This table records the density and mean nearest-neighbour distance calculated for 18 crystals with the Heusler structure. VASP was used with optB88-vdW throughout. The mean atomic mass was obtained from the formula of each crystal, not from the calculations.

| crystal | density (g/cm³) | mean nearest-neighbour distance (Å) | mean atomic mass (u) |
|---|---|---|---|
| LiAl2Ni | 3.9 | 2.548 | 29.90 |
| LiAl2Pd | 4.9 | 2.643 | 41.83 |
| LiAl2Rh | 5.0 | 2.612 | 40.95 |
| Ca2AuAs | 6.2 | 3.125 | 88.01 |
| LiAlAg2 | 6.6 | 2.739 | 62.42 |
| VAlNi2 | 6.7 | 2.507 | 48.83 |
| Sr2AuAs | 6.7 | 3.294 | 111.78 |
| ZrAlNi2 | 6.8 | 2.649 | 58.90 |
| Mg2AuAs | 7.0 | 2.905 | 80.13 |
| Ba2AuAs | 7.2 | 3.447 | 136.64 |
| LiAg2Sn | 7.6 | 2.890 | 85.35 |
| LiInAg2 | 7.7 | 2.868 | 84.38 |
| TiNbMo2 | 8.5 | 2.767 | 83.17 |
| NbAlRu2 | 9.0 | 2.677 | 80.51 |
| AlGaRu2 | 9.1 | 2.610 | 74.71 |
| HfAlNi2 | 9.6 | 2.631 | 80.71 |
| TaAlNi2 | 10.1 | 2.588 | 81.33 |
| NiCu2Bi | 10.4 | 2.737 | 98.69 |

Where the mean nearest-neighbour distance was larger, the mean atomic mass was usually higher too. LiAlAg2 and TaAlNi2 went against this. With a mean nearest-neighbour distance of 2.739 Å, LiAlAg2 exceeded TaAlNi2, at 2.588 Å, yet the mean atomic mass of LiAlAg2 was 62.42 u and thus lower than the 81.33 u of TaAlNi2. The calculated mean nearest-neighbour distance was largest for Ba2AuAs (3.447 Å) and smallest for VAlNi2 (2.507 Å). The series Mg2AuAs 2.905 Å, Ca2AuAs 3.125 Å, Sr2AuAs 3.294 Å, Ba2AuAs 3.447 Å differed in one element only, taken from successive rows of one group. Each step down gave a higher mean nearest-neighbour distance.